### Worked example: volume per atom and density of crystals of space group Amm2

The volume per atom and density of 14 crystals of space group Amm2 appear in the table that follows. They come from calculations with GFN1-xTB, carried out in tblite 0.8.0. The mean atomic mass column is obtained from the formula alone, not from the computed results.

```
crystal	mean atomic mass (u)	volume per atom (Å³)	density (g/cm³)
B6PN5	13.82	9.68	2.4
TiSi3C4	22.52	11.32	3.3
B4SbP3	32.24	13.10	4.1
Al3BP4	26.96	19.14	2.3
Al3BAs4	48.93	19.46	4.2
Al4As3P	45.46	21.54	3.5
Ga3InP4	55.99	23.16	4.0
AlGa3SbP3	56.35	23.35	4.0
Si3Ge5	55.93	23.40	4.0
Ga4As3P	66.83	23.61	4.7
AlGa3SbAsP2	61.85	23.71	4.3
AlGa3SbAs3	72.83	24.64	4.9
In4As3P	89.38	27.66	5.4
In3TlAs3P	100.57	28.30	5.9
```

Crystals with a larger volume per atom tend, on the whole, to have a higher mean atomic mass as well. This does not hold for every pair. Although the volume per atom of Al3BP4 (19.14 Å³) is larger than that of B4SbP3 (13.10 Å³), the mean atomic mass of Al3BP4 is lower: 26.96 u against 32.24 u. Taking the 4 crystals that contain boron on their own, we find a mean volume per atom of 15.35 Å³. For the remainder the mean is 23.07 Å³.

Calculations of this kind do not show whether all of these crystals can be made, and some of them exist only on paper.